The table below lists formation energy and density of states near the Fermi level for 9 crystals that contain iridium, calculated with PBE in VASP 6.6.1. The mean atomic mass needs no calculation. It is fixed by the formula.

\begin{tabular}{lrrrr}
\hline
crystal & structure & mean atomic mass (u) & formation energy (eV/atom) & DOS within 0.2 eV of the Fermi level (states/eV per atom) \\
\hline
ZrIrSi2 & Pmn2\_1 & 84.90 & -0.72 & 0.42 \\
Rb2IrF6 & P-3m1 & 53.02 & -2.19 & 0.81 \\
Pd2PtIrSi4 & Pm & 89.06 & -0.64 & 0.24 \\
Sr2IrO4 & I4/mmm & 61.64 & -1.94 & 0.55 \\
Al4Ni2IrRu & R-3m & 64.83 & -0.73 & 0.55 \\
TaIr & P4/mmm & 186.58 & -0.59 & 0.74 \\
Co2IrSi6 & Immm & 53.18 & -0.47 & 0.36 \\
PtIr3 & P2/m & 192.94 & 0.28 & 1.30 \\
Hf2Pt3Ir3B2 & P4mm & 154.05 & -0.62 & 0.39 \\
\hline
\end{tabular}

In most pairs of crystals, the one with the higher formation energy also has the higher mean atomic mass. Compare Co2IrSi6 and ZrIrSi2: Co2IrSi6 has the higher formation energy (-0.47 eV/atom, -0.72 eV/atom), yet its mean atomic mass of 53.18 u is lower than that of ZrIrSi2, 84.90 u. Of the crystals, 3 contain platinum. Their formation energy averages -0.33 eV/atom, against -1.11 eV/atom for the remainder.